For 13 crystals of space group P4_2/nmc, the table shows density and volume per atom. These are results of r2SCAN calculations run in the unnamed plane-wave code. Mean atomic mass is taken from the formula rather than calculated.

| crystal | mean atomic mass (u) | density (g/cm³) | volume per atom (Å³) |
|---|---|---|---|
| Cd2O | 80.3 | 7.52 | 17.7 |
| WS2 | 82.7 | 7.87 | 17.4 |
| SnO2 | 50.2 | 7.32 | 11.4 |
| GaSi2 | 42.0 | 4.02 | 17.3 |
| TiO2 | 26.6 | 4.49 | 9.8 |
| HfO2 | 70.2 | 10.50 | 11.1 |
| SiSb2 | 90.5 | 5.38 | 28.0 |
| GeS2 | 45.6 | 3.28 | 23.1 |
| TiTe2 | 101.0 | 6.09 | 27.5 |
| SiO2 | 20.0 | 3.05 | 10.9 |
| PbO2 | 79.7 | 10.15 | 13.0 |
| Zr2O | 66.1 | 5.87 | 18.7 |
| Sc2F | 36.3 | 3.07 | 19.6 |

The lowest density is that of SiO2, 3.05 g/cm³. The highest is that of HfO2, 10.50 g/cm³. On the whole, the mean atomic mass is higher where the density is higher. HfO2 goes against this. Its density is higher than that of TiTe2 (10.50 g/cm³ against 6.09 g/cm³), yet its mean atomic mass is lower (70.2 u against 101.0 u). Volume per atom explains it. For TiTe2 it is 27.5 Å³, for HfO2 only 11.1 Å³. Since density is mean atomic mass divided by this volume, TiTe2 ends up less dense even with its heavier atoms. Among the crystals, the 3 that contain silicon average 4.15 g/cm³ in density. The others average 6.62 g/cm³.